**Films that contain arsenic and their surface energy, work function and mean nearest-neighbour distance**

We ran PBEsol calculations in the unnamed plane-wave code on 11 films that contain arsenic, and what you see in the table are the resulting surface energy, work function and mean nearest-neighbour distance.

| crystal | crystal structure | film | surface energy (J/m²) | work function (eV) | mean nearest-neighbour distance (Å) |
|---|---|---|---|---|---|
| Ta2AsP(11-20) | P-6m2 | 6.6 Å | 2.51 | 4.5 | 2.48 |
| ZrRuAs(10-10) | P-62m | 22.7 Å | 2.31 | 3.7 | 2.58 |
| Hf2AsP(11-20) | P6_3/mmc | 7.4 Å | 1.89 | 4.1 | 2.52 |
| Sc6As2S(110) | C2/m | 3.5 Å | 1.51 | 3.0 | 2.56 |
| EuMnCoAs2(100) | I-4m2 | 7.9 Å | 1.47 | 4.0 | 2.42 |
| FeAsSe(010) | P2_1/c | 11.6 Å | 1.32 | 4.7 | 2.28 |
| BaCr2As2(101) | I4/mmm | 3.8 Å | 1.11 | 3.9 | 2.57 |
| BaCu4As2(10-10) | R-3m | 3.6 Å | 1.06 | 3.8 | 2.46 |
| La2Al2GaAs(010) | Imm2 | 6.5 Å | 1.06 | 3.3 | 2.70 |
| Ca4As2O(100) | I4/mmm | 6.7 Å | 1.04 | 3.2 | 2.55 |
| NiAsP(010) | Pca2_1 | 11.1 Å | 0.98 | 4.7 | 2.23 |

Compare Sc6As2S(110) and BaCr2As2(101). Their mean nearest-neighbour distance is nearly the same, 2.56 Å and 2.57 Å, but their work function differs clearly, 3.0 eV against 3.9 eV. A crystal with a larger mean nearest-neighbour distance here usually has a smaller work function, though it isn't a strict rule. If you compare Ta2AsP(11-20) with EuMnCoAs2(100), it goes against the trend. Ta2AsP(11-20) has the larger mean nearest-neighbour distance (2.48 Å against 2.42 Å), and still its work function (4.5 eV) is larger than that of EuMnCoAs2(100) (4.0 eV). For the work function, the 3 crystals that contain phosphorus give a mean of 4.4 eV, and all the others a mean of 3.7 eV.